Calculated values of mean nearest-neighbour distance and lattice parameter c for crystals of space group Pmc2_1 that contain boron

Calculations with PBEsol, performed in Quantum ESPRESSO, yield the mean nearest-neighbour distance and lattice parameter c of the 12 crystals of space group Pmc2_1 that contain boron listed below. Mean atomic masses are included for reference. They are fixed by the formula and are not calculated quantities.

```
crystal,mean nearest-neighbour distance (Å),c (Å),mean atomic mass (u)
HfTiB2,2.1173,6.28,62.0
FePtB2,1.9792,5.55,68.1
FePdB2,1.9651,5.43,46.0
FeCoB2,1.9496,5.19,34.1
FeNiB2,1.9480,5.18,34.0
AlBSbN,1.8571,4.73,43.4
InBPN,1.8396,5.19,42.7
AlBAsN,1.8030,5.06,31.7
GaBPN,1.7918,5.12,31.4
AlBPN,1.7741,5.00,20.7
B2PN,1.6901,4.76,16.7
AlBN2,1.6571,4.56,16.5
```

Crystals with a larger mean nearest-neighbour distance tend to have a larger lattice parameter c as well. Of AlBSbN and GaBPN, it is AlBSbN that has the larger mean nearest-neighbour distance (1.8571 Å, against 1.7918 Å for GaBPN). Its lattice parameter c, however, is smaller: 4.73 Å against 5.12 Å. With respect to the lattice parameter c, the extremes are HfTiB2 at 6.28 Å and AlBN2 at 4.56 Å.